Listed below are 12 crystals that contain sulfur together with their volume per atom and density. These quantities were computed with MACE-MPA-0+D3(BJ), and the calculations were run in MACE. The mean atomic mass requires no calculation of the crystal, since it is fixed by the chemical formula.

```json
[
  {"crystal": "Hf2TiSe3S3", "structure": "Cm", "mean atomic mass (u)": 82.0, "volume per atom (Å³)": 21.7, "density (g/cm³)": 6.3},
  {"crystal": "Li2CdGeS4", "structure": "Pmn2_1", "mean atomic mass (u)": 40.9, "volume per atom (Å³)": 20.8, "density (g/cm³)": 3.3},
  {"crystal": "Ga3InSeS3", "structure": "P3m1", "mean atomic mass (u)": 62.4, "volume per atom (Å³)": 24.0, "density (g/cm³)": 4.3},
  {"crystal": "AlCuS2", "structure": "R-3m", "mean atomic mass (u)": 38.7, "volume per atom (Å³)": 18.0, "density (g/cm³)": 3.6},
  {"crystal": "Sb4Te3S3", "structure": "C2/m", "mean atomic mass (u)": 96.6, "volume per atom (Å³)": 28.6, "density (g/cm³)": 5.6},
  {"crystal": "PtSnS4", "structure": "P2/m", "mean atomic mass (u)": 73.7, "volume per atom (Å³)": 20.5, "density (g/cm³)": 6.0},
  {"crystal": "Cs2CdSeSO6", "structure": "R-3m", "mean atomic mass (u)": 53.2, "volume per atom (Å³)": 18.6, "density (g/cm³)": 4.7},
  {"crystal": "W2Se3S", "structure": "Pmn2_1", "mean atomic mass (u)": 106.1, "volume per atom (Å³)": 20.1, "density (g/cm³)": 8.8},
  {"crystal": "Hf3Se5S", "structure": "P31m", "mean atomic mass (u)": 106.9, "volume per atom (Å³)": 23.4, "density (g/cm³)": 7.6},
  {"crystal": "WMoTe2S2", "structure": "P3m1", "mean atomic mass (u)": 99.9, "volume per atom (Å³)": 20.9, "density (g/cm³)": 7.9},
  {"crystal": "WMoSe2S2", "structure": "Cm", "mean atomic mass (u)": 83.6, "volume per atom (Å³)": 19.0, "density (g/cm³)": 7.3},
  {"crystal": "KBiS2", "structure": "P4/mmm", "mean atomic mass (u)": 78.0, "volume per atom (Å³)": 24.7, "density (g/cm³)": 5.2}
]
```

The highest density in the table belongs to W2Se3S, with 8.8 g/cm³. The lowest density is that of Li2CdGeS4, with 3.3 g/cm³. The table shows a tendency for the mean atomic mass to increase along with the density, such that crystals with a higher density mostly have a higher mean atomic mass. A counterexample is provided by Hf2TiSe3S3 and Sb4Te3S3. With a density of 6.3 g/cm³, Hf2TiSe3S3 exceeds the 5.6 g/cm³ of Sb4Te3S3 in this respect, yet its mean atomic mass is lower: 82.0 u, as opposed to 96.6 u for Sb4Te3S3. Sb4Te3S3 has heavier atoms than Hf2TiSe3S3 and is nevertheless less dense. The explanation lies in the volume per atom, which is 28.6 Å³ for Sb4Te3S3 and 21.7 Å³ for Hf2TiSe3S3, since density is the ratio of mean atomic mass to volume per atom.